## Results for point defects in crystals that contain oxygen: gap between filled and empty levels and maximum atomic spin moment

The table lists the gap between filled and empty levels and maximum atomic spin moment of 10 point defects in crystals that contain oxygen, calculated with r2SCAN-L in VASP. The crystal structures were relaxed beforehand with r2SCAN.

| crystal | crystal structure | defect | gap between filled and empty levels (eV) | max. spin moment of an atom (μB) |
|---|---|---|---|---|
| Sc2Si2O7 | C2/m | 16.7% Pb | 0.41 | 0.3 |
| In2O3 | R-3c | Pd-doped, cell of 30 atoms | 0.00 | 0.6 |
| TiAl2O5 | Cmcm | Sn-doped, cell of 48 atoms | 0.00 | 0.3 |
| SiO2 | rutile | Au-doped, cell of 48 atoms | 0.77 | 0.5 |
| LiNbO3 | R3c | Ga-doped, cell of 40 atoms | 0.57 | 0.5 |
| La2MgGeO6 | R-3 | Bi-doped, cell of 70 atoms | 0.49 | 0.3 |
| TiO2 | Pnma | P-doped, cell of 24 atoms | 0.13 | 0.4 |
| Sr2Ti3O8 | C2/m | Sc-doped, cell of 26 atoms | 0.00 | 0.2 |
| MoO2 | fluorite | P-doped, cell of 48 atoms | 0.00 | 1.8 |
| Ba2TaBiO6 | R-3 | W-doped, cell of 40 atoms | 0.21 | 0.7 |

The gap between filled and empty levels varies without a clear pattern when the crystals are ordered by maximum atomic spin moment. Among the 3 crystals that contain titanium, the gap between filled and empty levels averages 0.04 eV. The other crystals average 0.35 eV.